# Table of distance to the site's neighbours and maximum gap near the Fermi level for point defects in crystals that contain zinc

Consider 15 point defects in crystals that contain zinc. For each of them, distance to the site's neighbours and maximum gap near the Fermi level were calculated with PBEsol, using GPAW, and the results are collected in the table.

\begin{tabular}{lrrrr}
\hline
crystal & crystal structure & defect & mean distance to neighbours (Å) & max. gap near the Fermi level (eV) \\
\hline
Zn5Cd3S8 & P3m1 & 4.17\% Cl & 2.626 & 0.766 \\
ZnCdTeSe & R3m & Ag-doped, cell of 28 atoms & 2.667 & 0.487 \\
Mg3Zn2O5 & R-3m & Al-doped, cell of 40 atoms & 1.981 & 2.313 \\
MgZn2CdSe4 & Pm & 25\% Ga & 2.576 & 0.545 \\
Zn4SeS3 & Pm & 8.33\% Cl & 2.535 & 1.661 \\
ZnSe & wurtzite & As-doped, cell of 36 atoms & 2.384 & 1.157 \\
ZnS & wurtzite & Al-doped, cell of 36 atoms & 2.288 & 2.132 \\
SrZn2P2 & P-3m1 & Cu-doped, cell of 30 atoms & 2.411 & 0.635 \\
Zn3SeS2 & P3m1 & P-doped, cell of 24 atoms & 2.295 & 1.516 \\
ZnGaInTe4 & I-4 & Ag-doped, cell of 35 atoms & 2.734 & 0.911 \\
K3ZnH5 & I4/mcm & Sr-doped, cell of 36 atoms & 2.820 & 3.268 \\
ZnCdSeS & R3m & 25\% Br & 2.752 & 0.876 \\
ZnO & zinc blende & 12.5\% Cl & 2.348 & 0.531 \\
ZnTe & I-4m2 & 25\% Li, +1.5\% biaxial strain in the (001) plane & 2.678 & 1.488 \\
ZnIn2O4 & spinel & 25\% Ge & 2.005 & 0.904 \\
\hline
\end{tabular}

Plotted against each other, maximum gap near the Fermi level and distance to the site's neighbours would show no clear trend in this table. Both Ag-doped ZnGaInTe4 and ZnIn2O4 with 25% Ge have close values of maximum gap near the Fermi level (0.911 eV and 0.904 eV), yet Ag-doped ZnGaInTe4 has a distance to the site's neighbours of 2.734 Å and ZnIn2O4 with 25% Ge one of 2.005 Å. The distance to the site's neighbours ranges from 1.981 Å for Al-doped Mg3Zn2O5 up to 2.820 Å for Sr-doped K3ZnH5.